### Calculated ionisation energy and electron affinity for films with (110) faces

For 10 films with (110) faces, we calculated the ionisation energy and electron affinity with PBE, using Quantum ESPRESSO 7.5, and collect the results here. The structures had been relaxed beforehand with PBEsol.

| crystal | crystal structure | film | ionisation energy (eV) | electron affinity (eV) |
|---|---|---|---|---|
| GaAs(110) | zinc blende | 4.0 Å | 5.193 | 3.674 |
| SiGe(110) | zinc blende | 17.7 Å, H-capped | 4.438 | 3.597 |
| InN(110) | zinc blende | 10.6 Å | 5.213 | 4.784 |
| Pb5TeSe4(110) | C2/m | 8.2 Å | 4.631 | 3.646 |
| ScInN2(110) | P4/mmm | 4.6 Å | 3.760 | 3.716 |
| Si(110) | diamond | 9.6 Å, H-capped | 4.717 | 3.667 |
| YSc2N3(110) | I4/mmm | 9.3 Å | 3.169 | 3.145 |
| Ti3Sn3Te2S10(110) | – | 8 Å, Te at the surface | 5.539 | 5.436 |
| ZrPtSi(110) | half-Heusler | 10.7 Å | 3.832 | 3.707 |
| AlP(110) | zinc blende | 5.8 Å | 5.577 | 5.186 |

As the electron affinity rises, the ionisation energy mostly rises too, though not in every case. ScInN2(110) runs against this trend: its electron affinity is larger than that of Pb5TeSe4(110) (3.716 eV against 3.646 eV), yet its ionisation energy, at 3.760 eV, is lower than the 4.631 eV of Pb5TeSe4(110).

ZrPtSi(110) is another exception: its electron affinity of 3.707 eV is larger than the 3.667 eV of Si(110), yet its ionisation energy of 3.832 eV is lower than the 4.717 eV of Si(110). For the 3 crystals that contain nitrogen, the mean ionisation energy is 4.047 eV, compared with 4.847 eV for all other entries.